Using SIESTA, the electron affinity, surface energy, ionisation energy and band gap of 7 films with (100) faces were calculated with PBE. The results are tabulated below.

```
crystal          crystal structure    film  electron affinity (eV)  surface energy (J/m²)  ionisation energy (eV)  band gap (eV)
Pd2TeSe3(100)                 P2_1  18.2 Å                    4.28                  0.410                    4.71           0.43
NbVO5(100)                  Pmn2_1   5.6 Å                    4.90                  0.451                    7.11           2.21
GaInO3(100)                   C2/m  12.9 Å                    5.09                  0.463                    6.61           1.52
La4S3N2(100)                  Pnnm  10.2 Å                    3.05                  0.921                    4.13           1.08
MgZn3Cd2O6(100)                 C2   5.1 Å                    3.97                  0.990                    5.37           1.41
Sr2HfTiO6(100)                I4/m  11.3 Å                    2.89                  1.094                    5.86           2.97
HfO2(100)                 P4_2/mnm   7.3 Å                    3.61                  1.310                    7.39           3.77
```

- In general, the electron affinity is smaller where the surface energy is higher.
- An exception is seen for GaInO3(100) and Pd2TeSe3(100): GaInO3(100) has the higher surface energy of the two (0.463 J/m² against 0.410 J/m²), yet its electron affinity is larger (5.09 eV against 4.28 eV).
- The electron affinity ranges from 2.89 eV for Sr2HfTiO6(100) to 5.09 eV for GaInO3(100).